Here is what I got for 6 films that contain germanium. The table lists their density of states near the Fermi level and work function, all calculated with vdW-DF2 in SIESTA 5.4.2. All geometries had been relaxed with PBE before I ran these calculations.

| crystal | crystal structure | film | DOS within 0.2 eV of the Fermi level (states/eV per atom) | work function (eV) |
|---|---|---|---|---|
| Na2Mn3Al5Ge5(100) | – | 10 Å, Na at the surface | 0.48 | 2.118 |
| La3ScGe3(11-20) | P-6m2 | 7.0 Å | 0.80 | 3.236 |
| MnAlGe(100) | P4/nmm | 3.9 Å | 0.87 | 4.311 |
| Mn3Cr2Al5Ge5(100) | – | 10 Å, Cr at the surface | 0.54 | 4.427 |
| Mn3Al5Fe2Ge5(100) | – | 10 Å, Fe at the surface | 0.52 | 4.439 |
| WSiGe(100) | Cmmm | 4.7 Å | 0.70 | 4.818 |

In this set, the density of states near the Fermi level and the work function don't seem to be connected in any obvious way. MnAlGe(100) has the highest density of states near the Fermi level in the table at 0.87 states/eV per atom, and Na2Mn3Al5Ge5(100) has the lowest density of states near the Fermi level at 0.48 states/eV per atom.